The table below lists the band gap and electron affinity of 12 films with (110) faces, all calculated with r2SCAN in GPAW 26.7.0. Before these calculations, the structures had been relaxed with PBE, which is another method.

| crystal | crystal structure | film | band gap (eV) | electron affinity (eV) |
|---|---|---|---|---|
| ScPO4(110) | I4_1/amd | 4.7 Å | 4.53 | 3.67 |
| CsI(110) | CsCl type | 13.2 Å | 4.07 | 1.13 |
| BeS(110) | zinc blende | 8.6 Å | 3.20 | 3.63 |
| BN(110) | zinc blende | 16.6 Å | 3.12 | 3.83 |
| CsH(110) | CsCl type | 21.8 Å | 2.62 | 0.38 |
| SiSe2(110) | I-42d | 12.1 Å | 2.28 | 4.19 |
| GaP(110) | zinc blende | 7.8 Å | 1.58 | 4.09 |
| InP(110) | zinc blende | 10.5 Å | 1.37 | 4.04 |
| Si(110) | Ia-3 | 7.1 Å, H-capped | 1.33 | 3.51 |
| InAs(110) | zinc blende | 13.1 Å | 0.77 | 4.34 |
| TiSnSe4(110) | Imma | 5.3 Å | 0.70 | 5.18 |
| ZrGeTe4(110) | Cmc2_1 | 11.5 Å | 0.55 | 4.34 |

The largest electron affinity here belongs to TiSnSe4(110), at 5.18 eV. The smallest electron affinity belongs to CsH(110), at 0.38 eV. There is a general tendency for the band gap to be smaller where the electron affinity is larger, with some exceptions. It doesn't hold for ScPO4(110) and CsH(110). With 3.67 eV against 0.38 eV, ScPO4(110) has the larger electron affinity of the two, yet its band gap (4.53 eV) is larger than that of CsH(110) (2.62 eV). BN(110) and Si(110) are another exception: BN(110) has the larger electron affinity (3.83 eV against 3.51 eV), but its band gap is larger (3.12 eV against 1.33 eV).